The following table gives the calculated elastic constant C44 and minimum optical phonon frequency of 9 crystals of four elements. The calculations were carried out with PET-OMat-S in UPET. The mean atomic mass is included for comparison. It is obtained from the formula rather than from the calculations.

| crystal | structure | mean atomic mass (u) | C44 (GPa) | min. optical phonon at Γ (cm⁻¹) |
|---|---|---|---|---|
| Cu6Te2SeS3 | P3m1 | 67.6 | 11.22 | 24 |
| Ag6MoSiO8 | R3 | 56.2 | 14.51 | 44 |
| AuSnTeSe | R3m | 130.6 | 12.44 | 64 |
| TaInCoRu | P4mm | 113.9 | 76.30 | 105 |
| Al3Fe3S4O4 | R3m | 31.5 | 48.17 | 69 |
| Sr2VAlO6 | P4/mmm | 34.9 | 120.80 | -264 |
| CaFe2AsP | I4mm | 51.5 | 65.52 | 173 |
| NaFeNiAs2 | I-4m2 | 57.5 | 12.35 | 122 |
| CsLiCoF4 | P4/mmm | 39.3 | 0.77 | -64 |

For these crystals, knowledge of the mean atomic mass gives no clear indication of the elastic constant C44. Among the crystals listed, Sr2VAlO6 has the highest elastic constant C44, at 120.80 GPa, whereas the lowest elastic constant C44, 0.77 GPa, belongs to CsLiCoF4. Imaginary frequencies are given in the table with a negative sign. Their presence shows that the structure, as given, is not stable.